Films that contain oxygen: electron affinity, ionisation energy and minimum direct gap

Here are electron affinity, ionisation energy and minimum direct gap of 10 films that contain oxygen. Every number comes from a PBEsol+D3(BJ) calculation in SIESTA 5.4.2. Structures were not relaxed at this level but taken from a PBEsol relaxation.

| crystal | crystal structure | film | electron affinity (eV) | ionisation energy (eV) | minimum direct gap (eV) |
|---|---|---|---|---|---|
| MgGeO3(100) | Pnma | 10.3 Å | 4.26 | 6.3 | 2.05 |
| Si2N2O(010) | Cmc2_1 | 11.0 Å | 3.48 | 6.6 | 3.20 |
| SiGeO4(010) | Cmmm | 15.3 Å | 5.48 | 7.7 | 2.24 |
| InGaZnO4(11-20) | R3m | 5.0 Å | 4.61 | 5.8 | 1.28 |
| NaAgO2(100) | C2/m | 8.4 Å | 4.88 | 5.4 | 0.92 |
| In2Ag3BiO6(010) | C2/m | 5.1 Å | 3.63 | 4.8 | 1.16 |
| SiO2(110) | C222_1 | 4.4 Å | 2.76 | 8.4 | 5.66 |
| Sb2O3(001) | Pccn | 10.8 Å | 3.39 | 5.2 | 1.96 |
| ZnSnO3(0001) | R-3 | 14.0 Å | 4.87 | 6.8 | 1.97 |
| Ga2O3(100) | C2/m | 11.9 Å | 4.93 | 7.1 | 2.14 |

The highest ionisation energy in the table belongs to SiO2(110) (8.4 eV), the lowest to In2Ag3BiO6(010) (4.8 eV). As a rule, ionisation energy and minimum direct gap go up together here: a higher ionisation energy mostly comes with a larger minimum direct gap.

Compare Ga2O3(100) with Si2N2O(010): ionisation energy 7.1 eV against 6.6 eV, so Ga2O3(100) has the higher ionisation energy. Its minimum direct gap, 2.14 eV, is still smaller than the 3.20 eV of Si2N2O(010). The 3 crystals that contain silicon have a mean ionisation energy of 7.6 eV, the rest a mean of 5.9 eV.